Listed below are distance to the site's neighbours, substitution energy and change in volume per atom of 9 tin-doped crystals. Every value was calculated with r2SCAN+rVV10 using the unnamed plane-wave code.

```
crystal     crystal structure                      defect  mean distance to neighbours (Å)  substitution energy (eV)  change in volume (%)
MgGa2O4                  Imma  Sn-doped, cell of 56 atoms                           2.0299                       2.8                 2.023
AlAgS2                   P3m1  Sn-doped, cell of 36 atoms                           2.6216                       2.8                 2.400
GeSe2                   I-42d  Sn-doped, cell of 48 atoms                           2.8009                       1.1                −0.148
InAg3              Cu3Au type  Sn-doped, cell of 32 atoms                           2.9535                       0.3                 0.335
Al6Ni2CuPt               P3m1  Sn-doped, cell of 30 atoms                           2.5367                       1.1                 1.660
FeSi                CsCl type  Sn-doped, cell of 32 atoms                           2.4588                       3.3                 3.028
InCuSe2                 I-42d  Sn-doped, cell of 32 atoms                           2.7176                       1.3                 0.781
Ti2GaN               P6_3/mmc  Sn-doped, cell of 32 atoms                           2.9080                       0.4                 1.230
WS2                  P6_3/mmc  Sn-doped, cell of 24 atoms                           2.5112                       5.3                 3.309
```

As a rule, a higher substitution energy goes with a larger change in volume per atom in this table. Against the trend, the change in volume per atom of Sn-doped GeSe2 (−0.148 %) is smaller than that of Sn-doped Ti2GaN (1.230 %), even though the substitution energy of Sn-doped GeSe2 is higher, 1.1 eV against 0.4 eV. At the top of the range, Sn-doped WS2 reaches a change in volume per atom of 3.309 %. At the bottom stands Sn-doped GeSe2 with −0.148 %. For these energies, the defects are neutral and the pure elements serve as the source and sink of atoms.